# Volume per atom and lattice parameter c of crystals of space group C2/m that contain chlorine

The volume per atom and lattice parameter c of 7 crystals of space group C2/m that contain chlorine are tabulated below. I obtained them from calculations with r2SCAN+rVV10, carried out in VASP. Mean atomic mass is fixed by the formula, so it is not a result of these calculations.

| crystal | volume per atom (Å³) | c (Å) | mean atomic mass (u) |
|---|---|---|---|
| Hg3Bi2S2Cl8 | 26.50 | 9.274 | 91 |
| Mg3Bi2S2Cl8 | 24.24 | 8.807 | 56 |
| Cd3Bi2S2Cl8 | 25.92 | 9.073 | 74 |
| PdCl2 | 22.81 | 6.460 | 59 |
| Zn3Bi2S2Cl8 | 23.60 | 8.976 | 64 |
| FeCl2 | 21.10 | 6.185 | 42 |
| CuCl2 | 21.05 | 6.474 | 45 |

The data show a positive link between mean atomic mass and lattice parameter c, although some crystals may not follow it. I find that PdCl2 and Mg3Bi2S2Cl8 break the tendency. PdCl2 has the higher mean atomic mass (59 u to 56 u), while its lattice parameter c, 6.460 Å, is smaller than that of Mg3Bi2S2Cl8, 8.807 Å. In Zn3Bi2S2Cl8 8.976 Å, Cd3Bi2S2Cl8 9.073 Å, Hg3Bi2S2Cl8 9.274 Å, where a single element is replaced by the next one down its group each time, the lattice parameter c increases throughout.